# Formation energy, net spin moment per atom and density of crystals that contain niobium

Calculations with PBEsol in VASP supply the formation energy, net spin moment per atom and density of 6 crystals that contain niobium, which the following table sets side by side. One column, the mean atomic mass, stands apart: the formula determines it, not the calculations.

```
crystal    structure  formation energy (eV/atom)  mean atomic mass (u)  net moment per atom (μB)  density (g/cm³)
NbVO4         P2_1/m                       -2.49                 34.64                      0.33              3.3
TiNb2VO8        C222                       -2.74                 34.38                      0.21              4.7
HfTi2NbO8       P422                       -3.10                 41.26                      0.08              6.8
Nb2MnCrP2     Pmn2_1                       -0.88                 59.12                      0.47              7.5
Nb7Fe6          R-3m                       -0.14                 75.80                      0.45              8.9
Ta3NbCo8        P3m1                       -0.24                 92.27                      0.04             12.6
```

Crystals with a higher mean atomic mass mostly have a higher density as well. The trend does not hold for NbVO4 and TiNb2VO8. The mean atomic mass of NbVO4 (34.64 u) exceeds that of TiNb2VO8 (34.38 u), while the density of NbVO4 (3.3 g/cm³) is lower than the 4.7 g/cm³ of TiNb2VO8. NbVO4 has the heavier atoms, yet it is the less dense of the two. The reason is that its atoms take up more room, with a volume per atom of 17.58 Å³ against 12.04 Å³ for TiNb2VO8, and density is mean atomic mass divided by volume per atom. Ta3NbCo8 has the highest density in the table, 12.6 g/cm³, while NbVO4 has the lowest, 3.3 g/cm³. On average, the density comes to 4.9 g/cm³ for the 3 crystals that contain oxygen and to 9.7 g/cm³ for the rest.